Crystals of four elements, calculated band gap and effective hole mass

Calculated values (LDA, VASP) of the band gap and effective hole mass are tabulated for 8 crystals of four elements. Geometries: relaxed earlier with r2SCAN. Values of mean atomic mass follow directly from the chemical formula.

```
crystal     structure  mean atomic mass (u)  band gap (eV)  hole mass (mₑ)
K3NaTe2O6         P-3                  41.0            3.5            2.04
Ba2ZnGe2O7    P-42_1m                  49.8            3.1            3.05
CsCdBrCl2      P4/mmm                  79.2            1.0            0.52
Sc3Ga2InN6       P3m1                  39.4            1.0            0.63
Zn2AlAgTe4      I-42m                  97.0            0.9            0.19
InCuW2O8         C2/c                  56.2            0.7            1.71
MgIn4HgS8       F-43m                  67.2            0.7            1.14
Zn3HgSe2S2         Cm                  77.3            0.3            0.15
```

The mean atomic mass and the effective hole mass tend to move in opposite directions. An exception is Ba2ZnGe2O7: its mean atomic mass is higher than that of Sc3Ga2InN6 (49.8 u against 39.4 u), yet its effective hole mass is larger (3.05 mₑ against 0.63 mₑ). Band gaps calculated with LDA are usually smaller than measured ones.